## Crystals of space group I-42d that contain oxygen: band gap on the k-point mesh and net spin moment per atom

For 10 crystals of space group I-42d that contain oxygen, we calculated band gap on the k-point mesh and net spin moment per atom with r2SCAN, using VASP 6.6.1. The results are given in the following table. The crystal structures used here had been relaxed beforehand with PBE+U. A gap below 0.1 eV counts as zero.

| crystal | gap on the k-point mesh (eV) | net moment per atom (μB) |
|---|---|---|
| Cs5FeCo2O6 | 1.5 | 0.1 |
| Rb5FeCo2O6 | 1.4 | 0.1 |
| K5FeCo2O6 | 1.3 | 0.1 |
| K5VFe2O6 | 0.9 | 0.4 |
| Rb5VFe2O6 | 0.9 | 0.4 |
| Cs5Mn2FeO6 | 0.8 | 0.4 |
| K5Mn2FeO6 | 0.7 | 0.4 |
| Rb5Mn2FeO6 | 0.7 | 0.4 |
| Cs2Mn4O9 | 0.6 | 0.8 |
| K5Mn3O6 | 0.0 | 1.0 |

There is a general tendency for the band gap on the k-point mesh to be smaller in crystals whose net spin moment per atom is larger. The mean band gap on the k-point mesh is 0.7 eV for the crystals outside the group of 3 that contain cobalt, and 1.4 eV within that group. The largest band gap on the k-point mesh in the table belongs to Cs5FeCo2O6, at 1.5 eV, and the smallest to K5Mn3O6, at 0.0 eV.